Results for crystals that contain lutetium: band gap, density of states near the Fermi level, mean nearest-neighbour distance and formation energy

The band gap, density of states near the Fermi level, mean nearest-neighbour distance and formation energy given here for 10 crystals that contain lutetium were obtained by calculation, with r2SCAN as the method and the unnamed code as the code.

\begin{tabular}{lrrrrr}
\hline
crystal & structure & band gap (eV) & DOS within 0.2 eV of the Fermi level (states/eV per atom) & mean nearest-neighbour distance (Å) & formation energy (eV/atom) \\
\hline
LuYB4C4 & P4/m & 0.00 & 0.2 & 1.7430 & -0.556 \\
LuNiBC & P4/nmm & 0.00 & 0.2 & 1.8495 & -0.675 \\
LuYAl4C4 & P4/m & 0.00 & 0.3 & 2.0753 & 0.068 \\
LuTaN2 & P6\_3/mmc & 0.00 & 0.0 & 2.2492 & -1.731 \\
LuO2 & P4/nmm & 0.00 & 0.3 & 2.2757 & -2.925 \\
Lu3N2 & R-3m & 0.00 & 0.5 & 2.3274 & -1.590 \\
Lu2NiSiS6 & P4/mmm & 0.00 & 0.3 & 2.3900 & -0.832 \\
ThLuAl6 & P-6m2 & 0.00 & 0.2 & 2.8250 & -0.415 \\
LuTe & WC type & 0.00 & 1.0 & 3.0493 & -1.275 \\
Lu8Te & P-62m & 0.00 & 0.8 & 3.2084 & -0.331 \\
\hline
\end{tabular}

The two properties tend to move together: where the density of states near the Fermi level is higher, the mean nearest-neighbour distance is usually larger too. The tendency does not hold for LuYAl4C4 and ThLuAl6. Here the crystal with the higher density of states near the Fermi level is LuYAl4C4 (0.3 states/eV per atom against 0.2 states/eV per atom), but the mean nearest-neighbour distance of LuYAl4C4 (2.0753 Å) is smaller than that of ThLuAl6 (2.8250 Å). Of the crystals in the table, Lu8Te has the largest mean nearest-neighbour distance, at 3.2084 Å, and LuYB4C4 the smallest mean nearest-neighbour distance, at 1.7430 Å.